**Crystals that contain titanium: elastic constant C13, elastic constant C11 and Young's modulus**

PET-OMat-S calculations in UPET supply the elastic constant C13, elastic constant C11 and Young's modulus for the 7 crystals that contain titanium of this table.

```
crystal             C13 (GPa)  C11 (GPa)  Young's modulus (GPa)
TiAgPt2 (P-6m2)        110.56        189                 111.54
TiNbCo4 (R-3m)         116.28        340                 262.50
TiNbAl2Ni4 (R-3m)      123.84        262                 144.70
TiTaW2 (P4mm)          155.35        300                 157.83
HfTi4CN4 (R3m)         156.96        457                 395.26
Ti3Co4Pt (R-3m)        120.78        288                 151.98
Ca2TiCoO6 (P4/mmm)      96.85        281                 220.17
```

Where the elastic constant C11 is higher, the Young's modulus is usually higher as well. TiTaW2 runs against this: its elastic constant C11 is higher than that of Ca2TiCoO6 (300 GPa against 281 GPa), yet its Young's modulus is lower (157.83 GPa against 220.17 GPa).